# Electron affinity, minimum direct gap and ionisation energy of sheets that contain bromine

I ran HSE06@PBE calculations in GPAW 26.7.0 for 11 sheets that contain bromine. The table gives their electron affinity, minimum direct gap and ionisation energy. The structures were not relaxed with the method used here. That step was done with PBEsol.

\begin{tabular}{lrrr}
\hline
crystal & electron affinity (eV) & minimum direct gap (eV) & ionisation energy (eV) \\
\hline
CdHgBr4 & 4.30 & 3.4 & 7.715 \\
ZnSiBr6 & 3.96 & 3.6 & 7.580 \\
Mg2GeBr6 & 2.89 & 4.3 & 6.912 \\
BiBr3 & 3.89 & 4.0 & 7.697 \\
ZnSnBr6 & 4.71 & 3.2 & 7.924 \\
HgPbBr4 & 4.39 & 3.4 & 7.286 \\
ZnGeBr6 & 5.11 & 2.6 & 7.729 \\
ZnBr2 & 3.03 & 5.0 & 7.767 \\
GeBr2 & 3.74 & 3.7 & 6.885 \\
Mg2PbBr6 & 3.13 & 4.6 & 7.298 \\
MgBr2 & 2.07 & 6.1 & 8.133 \\
\hline
\end{tabular}

The electron affinity ranges from 2.07 eV for MgBr2 to 5.11 eV for ZnGeBr6. Crystals with a larger minimum direct gap mostly have a smaller electron affinity. It is a tendency, not a strict rule. BiBr3 is one case that doesn't fit. Its minimum direct gap of 4.0 eV is larger than the 3.7 eV of GeBr2. Its electron affinity of 3.89 eV is larger than the 3.74 eV of GeBr2. For the 3 crystals that contain magnesium, I get a mean electron affinity of 2.70 eV. The remaining ones give 4.14 eV.